## Computed cohesive energies for crystals with the wurtzite structure

We calculated the cohesive energies of 9 crystals with the wurtzite structure with r2SCAN, running the calculations in VASP 6.6.1. The table gathers the results. Before these calculations, the crystal structures had been relaxed with a different method, HSE06. Unlike the other values, the mean atomic mass is simply worked out from the formula of each crystal.

```
crystal  cohesive energy (eV/atom)  mean atomic mass (u)
MgTe                          3.06                    76
ZnS                           3.18                    49
ZnO                           3.77                    41
MgS                           4.00                    28
SiGe                          4.24                    50
BAs                           4.62                    43
MgO                           5.13                    20
BP                            5.25                    21
SiC                           6.43                    20
```

Scanning the cohesive energy column, you will find the largest value for SiC, at 6.43 eV/atom, and the smallest for MgTe, at 3.06 eV/atom. Sort the rows by cohesive energy and the mean atomic mass mostly drops as you go, so a higher cohesive energy usually means a lower mean atomic mass. Not every pair follows this rule. SiGe has a higher cohesive energy than ZnO (4.24 eV/atom against 3.77 eV/atom), yet its mean atomic mass is higher: 50 u against 41 u.